### Surface energy and mean nearest-neighbour distance of films that contain tellurium

The table lists the surface energy and mean nearest-neighbour distance of 11 films that contain tellurium, calculated with PET-MAD-S 1.6 in UPET.

<table>
<tr><th>crystal</th><th>crystal structure</th><th>film</th><th>surface energy (J/m²)</th><th>mean nearest-neighbour distance (Å)</th></tr>
<tr><td>Mg2ZnHgTe4(11-20)</td><td>R3m</td><td>6.9 Å</td><td>0.33</td><td>2.7018</td></tr>
<tr><td>FeTe2(001)</td><td>Pnnm</td><td>7.8 Å</td><td>1.05</td><td>2.4595</td></tr>
<tr><td>Ga2Te3(010)</td><td>Cc</td><td>12.9 Å</td><td>0.30</td><td>2.5834</td></tr>
<tr><td>In2TeSe(11-20)</td><td>R-3m</td><td>8.5 Å</td><td>0.30</td><td>2.8750</td></tr>
<tr><td>PtTeSe(11-20)</td><td>P3m1</td><td>5.9 Å</td><td>0.83</td><td>2.5177</td></tr>
<tr><td>CdTe(110)</td><td>zinc blende</td><td>13.8 Å</td><td>0.29</td><td>2.7988</td></tr>
<tr><td>Zn3Cd2TeSe4(100)</td><td>Imm2</td><td>6.3 Å</td><td>0.39</td><td>2.4973</td></tr>
<tr><td>Ge5Te4S(010)</td><td>Cm</td><td>4.2 Å</td><td>0.21</td><td>2.6435</td></tr>
<tr><td>Ag2Te(010)</td><td>P2_1/c</td><td>8.8 Å</td><td>0.26</td><td>2.7508</td></tr>
<tr><td>Pb2TeS(11-20)</td><td>R-3m</td><td>8.7 Å</td><td>0.25</td><td>2.8231</td></tr>
<tr><td>Cd4Te3Se(11-20)</td><td>R3m</td><td>6.9 Å</td><td>0.31</td><td>2.7249</td></tr>
</table>

The highest surface energy in the table belongs to FeTe2(001) (1.05 J/m²), the lowest to Ge5Te4S(010) (0.21 J/m²). On the whole, entries whose mean nearest-neighbour distance is larger show a lower surface energy. Compare In2TeSe(11-20) and Ge5Te4S(010): In2TeSe(11-20) has the larger mean nearest-neighbour distance, 2.8750 Å against 2.6435 Å, yet its surface energy of 0.30 J/m² is higher than the 0.21 J/m² found for Ge5Te4S(010).